We ran r2SCAN calculations in VASP for 8 crystals of space group P-3m1 that contain tin, and the table gives their formation energy and mean nearest-neighbour distance.

| crystal | formation energy (eV/atom) | mean nearest-neighbour distance (Å) |
|---|---|---|
| AgAuPd6Sn4 | -0.4096 | 2.723 |
| Ba3Hf2SnO9 | -3.3505 | 2.247 |
| Ba3Nb2SnO9 | -2.9055 | 2.220 |
| Ta4V6SiSn | -0.2170 | 2.605 |
| Sn2PbS3 | -0.4859 | 2.921 |
| Hg2SnTe2Se | -0.1570 | 2.986 |
| In2Ag9Sn | -0.0132 | 2.955 |
| BaGa3Sn2 | -0.2863 | 2.949 |

The formation energy ranges from -3.3505 eV/atom for Ba3Hf2SnO9 up to -0.0132 eV/atom for In2Ag9Sn. The mean nearest-neighbour distance and the formation energy tend to rise together: a larger mean nearest-neighbour distance usually comes with a higher formation energy. Sn2PbS3 and Ta4V6SiSn go against this. The mean nearest-neighbour distance is 2.921 Å for Sn2PbS3 and 2.605 Å for Ta4V6SiSn, while the formation energy is -0.4859 eV/atom for Sn2PbS3 and -0.2170 eV/atom for Ta4V6SiSn, so Sn2PbS3 has the lower formation energy despite its larger mean nearest-neighbour distance. A mean formation energy of -2.1808 eV/atom holds for the 3 crystals that contain barium, compared with -0.2565 eV/atom for the others.